Listed are 9 point defects in crystals that contain sodium with their outward shift of the neighbours and defect formation energy, as calculated with SevenNet-0+D3(BJ) in SevenNet 0.13.0.

| crystal | crystal structure | defect | mean outward shift of neighbours (Å) | defect formation energy (eV) |
|---|---|---|---|---|
| NaSrIn3P4 | P-43m | P-on-In antisite, cell of 36 atoms | -0.452 | 0.78 |
| Na3Cu5O4 | Cm | Cu-on-Na antisite (10-fold site), cell of 24 atoms | -0.324 | 1.60 |
| NaLiNb2O6 | R3 | Nb-on-Li antisite, cell of 40 atoms | -0.068 | 2.33 |
| NaTeH6O6F | R3 | H vacancy (site 1 of 2), cell of 29 atoms | -0.028 | 3.01 |
| Na6ICl5 | Cmmm | Na vacancy (site 1 of 4), cell of 23 atoms | -0.024 | 3.12 |
| K2NaAlF6 | Fm-3m | Al vacancy, cell of 39 atoms | 0.008 | 16.84 |
| NaBiS2 | R-3m | Na vacancy, cell of 27 atoms | 0.045 | 2.60 |
| NaF | rock salt | Na vacancy, cell of 31 atoms | 0.129 | 0.04 |
| NaTaN2 | R-3m | N vacancy, cell of 27 atoms | 0.176 | 2.80 |

The highest defect formation energy is found for the Al vacancy in K2NaAlF6 and the lowest defect formation energy for the Na vacancy in NaF, at 16.84 eV and 0.04 eV. The defect formation energy and the outward shift of the neighbours show no clear relation in this table. Only neutral defects are considered. Atoms are exchanged with the pure elements.